The table summarizes r2SCAN+D3(BJ) results from VASP for the band gaps of 7 crystals of space group Cm that contain oxygen. Before these calculations, all structures were relaxed with PBE. The mean atomic mass is included for reference. It follows from the formula and is not an outcome of the calculations.

```
crystal     mean atomic mass (u)  band gap (eV)
MgZnCd4O6                     53          0.470
MgZn3Cd2O6                    45          0.970
Lu4Te3O3                     113          1.337
MgZn5O6                       37          1.525
Lu4Se3O3                      98          2.184
Lu4S3O3                       84          2.225
AlGa2InO6                     38          2.747
```

Among these crystals, AlGa2InO6 has the largest band gap at 2.747 eV, while MgZnCd4O6 has the smallest at 0.470 eV. The band gap does not follow the mean atomic mass in any clear way across this set. The series Lu4S3O3 2.225 eV, Lu4Se3O3 2.184 eV, Lu4Te3O3 1.337 eV shows the band gap dropping steadily as one element moves down its group.